Below are 9 films that contain gold, each with its surface energy and mean nearest-neighbour distance as calculated with PET-OMAD-S in UPET 0.3.1.

| crystal | crystal structure | film | surface energy (J/m²) | mean nearest-neighbour distance (Å) |
|---|---|---|---|---|
| CuAuSb2(10-10) | P-3m1 | 3.7 Å | 0.4 | 2.63 |
| InAu(110) | P4/mmm | 7.8 Å | 0.5 | 2.89 |
| AgAu2Sn(001) | Cmcm | 12.3 Å | 0.6 | 2.89 |
| LaAu(010) | Cmcm | 22.7 Å | 0.6 | 3.14 |
| AuPdSn2(10-10) | P-3m1 | 11.0 Å | 0.8 | 2.71 |
| MgAu(110) | CsCl type | 11.5 Å | 0.9 | 2.79 |
| LiAuSn(10-10) | P6_3/mmc | 16.4 Å | 1.1 | 2.77 |
| AgAu2(010) | Immm | 6.1 Å | 1.2 | 2.84 |
| ScAuSn(110) | half-Heusler | 11.3 Å | 1.4 | 2.73 |

Between the surface energy and the mean nearest-neighbour distance there is no clear pattern here. The surface energy ranges from 0.4 J/m² for CuAuSb2(10-10) up to 1.4 J/m² for ScAuSn(110).